Calculations with AM05 in VASP 6.6.1 supply the densities of states near the Fermi level of 8 crystals that contain titanium, which the following table sets side by side. We take the structures as relaxed with PBEsol and do not relax them again. The formula alone fixes the mean atomic mass, so this column is not a computed result.

| crystal | mean atomic mass (u) | DOS within 0.2 eV of the Fermi level (states/eV per atom) |
|---|---|---|
| ZrHfTiN3 (Imm2) | 59.93 | 0.37 |
| ZrTiNbN3 (Imm2) | 45.67 | 0.39 |
| TiNbSi4 (Amm2) | 42.19 | 0.42 |
| TiTaSi4 (Amm2) | 56.86 | 0.44 |
| TiB (Pnma) | 29.34 | 0.50 |
| TiVSi4 (Amm2) | 35.19 | 0.51 |
| HfTi2WSi4 (Pm) | 71.30 | 0.56 |
| TiCu (CsCl type) | 55.71 | 1.86 |

The density of states near the Fermi level ranges from 0.37 states/eV per atom for ZrHfTiN3 up to 1.86 states/eV per atom for TiCu. Knowing the mean atomic mass of a crystal here tells us little about its density of states near the Fermi level. Down the group, the density of states near the Fermi level changes direction along the way: TiVSi4 0.51 states/eV per atom, TiNbSi4 0.42 states/eV per atom, TiTaSi4 0.44 states/eV per atom.